## Calculated maximum shift of a host atom and defect formation energy for point defects in crystals that contain yttrium

We ran MACE-MPA-0 calculations in MACE for 9 point defects in crystals that contain yttrium. The table gives the resulting maximum shift of a host atom and defect formation energy for each of them.

<table>
<tr><th>crystal</th><th>crystal structure</th><th>defect</th><th>max. shift of a host atom (Å)</th><th>defect formation energy (eV)</th></tr>
<tr><td>YScN2</td><td>C2/m</td><td>Y interstitial, cell of 33 atoms</td><td>2.04</td><td>5.50</td></tr>
<tr><td>YIr2</td><td>cubic Laves</td><td>Ir-on-Y antisite, cell of 24 atoms</td><td>0.29</td><td>5.00</td></tr>
<tr><td>YMgBiSb</td><td>P4/nmm</td><td>Sb vacancy, cell of 31 atoms</td><td>0.22</td><td>2.01</td></tr>
<tr><td>YAuSn</td><td>half-Heusler</td><td>Au vacancy, cell of 23 atoms</td><td>0.21</td><td>1.66</td></tr>
<tr><td>YMgAg</td><td>P-62m</td><td>Mg-on-Ag antisite, cell of 27 atoms</td><td>0.17</td><td>0.22</td></tr>
<tr><td>YInN2</td><td>R-3m</td><td>N vacancy, cell of 27 atoms</td><td>0.08</td><td>2.11</td></tr>
<tr><td>YGa3</td><td>P6_3/mmc</td><td>Ga vacancy, cell of 23 atoms</td><td>0.07</td><td>1.00</td></tr>
<tr><td>SrYPb6</td><td>Fm-3m</td><td>Sr-on-Y antisite, cell of 32 atoms</td><td>0.05</td><td>-0.45</td></tr>
<tr><td>YAl2</td><td>cubic Laves</td><td>Al vacancy, cell of 47 atoms</td><td>0.04</td><td>0.93</td></tr>
</table>

Crystals with a higher defect formation energy mostly have a larger maximum shift of a host atom as well. This does not hold for the N vacancy in YInN2 and the Au vacancy in YAuSn. The defect formation energy of the N vacancy in YInN2 is higher (2.11 eV against 1.66 eV), but its maximum shift of a host atom of 0.08 Å is smaller than the 0.21 Å of the Au vacancy in YAuSn. The Y interstitial in YScN2 has the highest defect formation energy of all entries (5.50 eV), while the Sr-on-Y antisite in SrYPb6 has the lowest (-0.45 eV).

The defects are neutral, and their energies are given for atoms exchanged with the pure elements.